### Calculated Young's modulus and elastic constant C33 for crystals of space group R-3m

We calculated the Young's modulus and elastic constant C33 of 8 crystals of space group R-3m with SevenNet-0 in SevenNet, and the table collects the results. Unlike the other columns, the mean atomic mass comes directly from the formula, not from the calculations.

```
crystal     Young's modulus (GPa)  C33 (GPa)  mean atomic mass (u)
Al3GaH12                    48.62      58.21                    10
Sc3AlN4                    275.75     397.01                    27
Mg4Zn3O7                   181.06     274.90                    29
AgSbF4                      48.58      75.52                    51
ZnCd4O5                    102.90     214.10                    60
LuScTe2                     51.50      63.86                   119
Ba4ZnCdSn2                  17.53      35.40                   121
YbPbTe2                     47.66      51.01                   159
```

The elastic constant C33 and the Young's modulus tend to rise together: a higher elastic constant C33 usually means a higher Young's modulus. The tendency does not hold for AgSbF4 and Al3GaH12. Although AgSbF4 has the higher elastic constant C33, 75.52 GPa compared with 58.21 GPa, its Young's modulus of 48.58 GPa is lower than the 48.62 GPa of Al3GaH12. The elastic constant C33 ranges from 35.40 GPa for Ba4ZnCdSn2 to 397.01 GPa for Sc3AlN4.